# The mean nearest-neighbour distance, formation energy and density of crystals of space group C2/m

For 8 crystals of space group C2/m we tabulate the mean nearest-neighbour distance, formation energy and density. These are computed results, obtained with r2SCAN using VASP.

| crystal | mean nearest-neighbour distance (Å) | formation energy (eV/atom) | density (g/cm³) |
|---|---|---|---|
| La2Si2O7 | 1.772 | -3.4825 | 4.59 |
| Ga3WMo2O12 | 1.914 | -2.1520 | 6.74 |
| TiRuBi2O6 | 2.034 | -1.5841 | 8.65 |
| MgZn3W4N8 | 2.136 | -0.5990 | 11.26 |
| Sn4Te2SeS | 3.004 | -0.3165 | 6.07 |
| Co2NiPtGe8 | 2.430 | -0.1296 | 8.46 |
| Ag3BiTe4 | 2.861 | -0.0959 | 7.76 |
| W3Mo4 | 2.735 | 0.0000 | 14.03 |

Of the crystals listed, Sn4Te2SeS has the largest mean nearest-neighbour distance (3.004 Å) and La2Si2O7 the smallest (1.772 Å). The formation energy and the mean nearest-neighbour distance tend to rise together: a higher formation energy mostly goes with a larger mean nearest-neighbour distance. The trend does not hold for W3Mo4 and Sn4Te2SeS. Although the formation energy of W3Mo4 is higher (0.0000 eV/atom against -0.3165 eV/atom), its mean nearest-neighbour distance of 2.735 Å is smaller than the 3.004 Å of Sn4Te2SeS.